Films with (001) faces: surface energy, mean nearest-neighbour distance and work function

We report the surface energy, mean nearest-neighbour distance and work function of 8 films with (001) faces. The values were obtained from PBEsol calculations in GPAW.

| crystal | crystal structure | film | surface energy (J/m²) | mean nearest-neighbour distance (Å) | work function (eV) |
|---|---|---|---|---|---|
| YPt(001) | Pnma | 11.0 Å | 1.538 | 2.80 | 3.3 |
| Ag(001) | fcc | 12.2 Å | 1.103 | 2.85 | 4.4 |
| IrO2(001) | rutile | 7.9 Å | 2.828 | 1.91 | 5.0 |
| VCr2O6(001) | P4_2/mnm | 17.1 Å | 1.543 | 1.84 | 4.5 |
| WSi2(001) | I4/mmm | 11.7 Å | 2.810 | 2.56 | 4.5 |
| NiO(001) | rock salt | 10.2 Å | 0.475 | 1.98 | 4.4 |
| Sn(001) | I4_1/amd | 8.7 Å | 0.690 | 2.96 | 4.0 |
| ZnCu2(001) | Cmcm | 5.5 Å | 1.589 | 2.52 | 4.5 |

In most cases, the crystals with the higher surface energy also have the larger work function. YPt(001) and NiO(001) run against this tendency. YPt(001) has the higher surface energy of the two (1.538 J/m² against 0.475 J/m²), yet its work function is smaller (3.3 eV against 4.4 eV).